### Calculated elastic constant C11 and Young's modulus of crystals of space group P-6m2

Listed below are the elastic constant C11 and Young's modulus of 9 crystals of space group P-6m2. All values are calculated, with PET-OMat-S as the method and UPET 0.3.1 as the program.

| crystal | C11 (GPa) | Young's modulus (GPa) |
|---|---|---|
| LiLa2ZnIn2 | 78.2 | 42 |
| InNi9Sn2 | 117.8 | 60 |
| Mn2CoRuGe2 | 252.0 | 93 |
| InNi4 | 165.3 | 103 |
| NdFeCuSi3 | 190.6 | 165 |
| Zr2TaNbN4 | 506.4 | 377 |
| Nb2CrN3 | 490.9 | 396 |
| Ta4WN5 | 632.8 | 510 |
| TaV2N3 | 648.3 | 571 |

The Young's modulus ranges from 42 GPa for LiLa2ZnIn2 to 571 GPa for TaV2N3. Crystals with a higher elastic constant C11 tend to have a higher Young's modulus as well, although the relation is not strict.

This does not hold for Mn2CoRuGe2 and InNi4. The elastic constant C11 is 252.0 GPa for Mn2CoRuGe2 and 165.3 GPa for InNi4, while the Young's modulus is 93 GPa and 103 GPa, so the Young's modulus of Mn2CoRuGe2 is lower. A distinction can be drawn between the 4 crystals that contain nitrogen, with a mean Young's modulus of 464 GPa, and the rest, with 93 GPa. It remains outside the scope of such calculations to show whether all these crystals can be made, and some are known only on paper.